Calculated values of maximum gap near the Fermi level and maximum atomic spin moment for point defects in crystals that contain aluminium

The following table gives the maximum gap near the Fermi level and maximum atomic spin moment for 7 point defects in crystals that contain aluminium. These values come from PBEsol calculations carried out in GPAW. All structures used here were relaxed beforehand with PBE.

```
crystal    crystal structure                                      defect  max. gap near the Fermi level (eV)  max. spin moment of an atom (μB)
AlBN2                  P-4m2                 N vacancy, cell of 31 atoms                               1.881                              0.05
AlGaAg2O4              P-3m1                  Zn-doped, cell of 32 atoms                               0.774                              0.06
MgAlGaO4                Imma                  Na-doped, cell of 28 atoms                               3.342                              0.14
Al5GaN6                   R3                  Pb-doped, cell of 48 atoms                               2.001                              0.14
AlGaIn2O6              P-6m2                  Hg-doped, cell of 30 atoms                               1.044                              0.14
YAlO3                     R3           Li interstitial, cell of 41 atoms                               3.618                              0.15
AlGa6InN8              P-42m  Ga vacancy (site 2 of 3), cell of 31 atoms                               0.505                              0.23
```

The Li interstitial in YAlO3 has the largest maximum gap near the Fermi level in the table, and the Ga vacancy in AlGa6InN8 has the smallest maximum gap near the Fermi level. The maximum atomic spin moment and the maximum gap near the Fermi level show no clear relation in this set.